**Computed density and volume per atom for crystals with the rock-salt structure**

The following table contains calculated density and volume per atom for 7 crystals with the rock-salt structure. The calculations were done with PBE in the unnamed plane-wave code. Note on the mean atomic mass: it follows from the formula and does not depend on the calculations.

```
crystal  mean atomic mass (u)  density (g/cm³)  volume per atom (Å³)
BaTl                   170.86             5.88                 48.24
CaLi                    23.51             1.17                 33.39
SnTe                   123.16             6.21                 32.91
CoBi                   133.96            11.30                 19.69
PtGe                   133.86            12.56                 17.70
CeC                     76.07             7.22                 17.50
HfC                     95.25            12.57                 12.58
```

Looking at the densities and volumes per atom together, a higher density is mostly accompanied by a smaller volume per atom. This does not hold for BaTl and CaLi. Although the density of BaTl is higher (5.88 g/cm³ compared with 1.17 g/cm³), its volume per atom of 48.24 Å³ is larger than the 33.39 Å³ of CaLi.

The atoms of BaTl are heavier on average than those of CaLi (170.86 u against 23.51 u). That is why BaTl is the denser crystal, despite its larger volume per atom. I obtain the largest volume per atom for BaTl, with 48.24 Å³, and the smallest for HfC, with 12.58 Å³.